**Crystals that contain indium: volume per atom, Fermi velocity and density**

Below are volume per atom, Fermi velocity and density for 6 crystals that contain indium. These are calculated values, obtained with PBEsol in VASP 6.6.1. Mean atomic masses are given from the formula and are not calculation results.

```
crystal,structure,volume per atom (Å³),mean atomic mass (u),mean Fermi velocity (×10⁵ m/s),density (g/cm³)
ZnInCdPt,P4mm,17.64,121.9,10.2,11.47
ScInAu2,Heusler,18.68,138.4,7.3,12.30
InAgSO,P3m1,19.18,67.7,2.9,5.86
ZnIn,CsCl type,20.27,90.1,15.5,7.38
YInAg2,Heusler,20.33,104.9,7.3,8.56
RbIn,Fd-3m,33.87,100.1,4.2,4.91
```

The highest density is found for ScInAu2, with 12.30 g/cm³. The lowest is found for RbIn, with 4.91 g/cm³. The density and the mean atomic mass tend to increase together in this table. InAgSO and RbIn go against this tendency. InAgSO has the higher density of the two (5.86 g/cm³ against 4.91 g/cm³). Yet its mean atomic mass is lower: 67.7 u against 100.1 u. The volume per atom of RbIn is 33.87 Å³, against 19.18 Å³ for InAgSO. This explains why RbIn is less dense despite its heavier atoms. Density is mean atomic mass over volume per atom.